Listed in the table are the minimum direct gaps of 8 crystals that contain caesium, computed with r2SCAN using the unnamed code. The mean atomic mass was not obtained from the calculations but simply worked out from each formula.

```
crystal,structure,mean atomic mass (u),minimum direct gap (eV)
CsVN2,Fd-3m,52.97,0.79
Cs3Bi,Fm-3m,151.93,1.19
Cs2O2,Immm,74.45,2.19
Cs2AgBiBr6,Fm-3m,106.21,2.70
CsBrF,I4/mmm,77.27,2.95
Cs2AgBiF6,Fm-3m,69.67,3.96
CsBr,zinc blende,106.41,4.75
CsLiBr2,P4/nmm,74.91,5.25
```

We looked for a connection between minimum direct gap and mean atomic mass in these data but found none that is clear. If we separate out the 4 crystals that contain bromine, their minimum direct gap averages 3.91 eV, against 2.03 eV for the others. CsLiBr2 stands out with the largest minimum direct gap in the table (5.25 eV), while the smallest minimum direct gap belongs to CsVN2 (0.79 eV).